### Films that contain sulfur: surface energy and mean nearest-neighbour distance

Listed are 8 films that contain sulfur with their surface energy and mean nearest-neighbour distance, as calculated with PET-OMat-S in UPET 0.3.1.

```json
[
  {"crystal": "LiAlS2(11-20)", "crystal structure": "P3m1", "film": "7.5 Å", "surface energy (J/m²)": 0.3, "mean nearest-neighbour distance (Å)": 2.23},
  {"crystal": "LiNiSeS(11-20)", "crystal structure": "P3m1", "film": "3.5 Å", "surface energy (J/m²)": 0.3, "mean nearest-neighbour distance (Å)": 2.29},
  {"crystal": "TiSnS4(110)", "crystal structure": "Imma", "film": "7.6 Å", "surface energy (J/m²)": 0.3, "mean nearest-neighbour distance (Å)": 2.40},
  {"crystal": "GeSnSeS(11-20)", "crystal structure": "R3m", "film": "8.0 Å", "surface energy (J/m²)": 0.2, "mean nearest-neighbour distance (Å)": 2.57},
  {"crystal": "Cd3SeS2(100)", "crystal structure": "Imm2", "film": "4.2 Å", "surface energy (J/m²)": 0.3, "mean nearest-neighbour distance (Å)": 2.51},
  {"crystal": "SrSnS2(010)", "crystal structure": "P2_1/c", "film": "5.8 Å", "surface energy (J/m²)": 0.2, "mean nearest-neighbour distance (Å)": 2.69},
  {"crystal": "NiS(001)", "crystal structure": "rock salt", "film": "11.6 Å", "surface energy (J/m²)": 0.3, "mean nearest-neighbour distance (Å)": 2.28},
  {"crystal": "GaCuS2(110)", "crystal structure": "I-42d", "film": "3.8 Å", "surface energy (J/m²)": 0.3, "mean nearest-neighbour distance (Å)": 2.23}
]
```

The mean nearest-neighbour distance and the surface energy largely run against each other: a larger mean nearest-neighbour distance usually comes with a lower surface energy.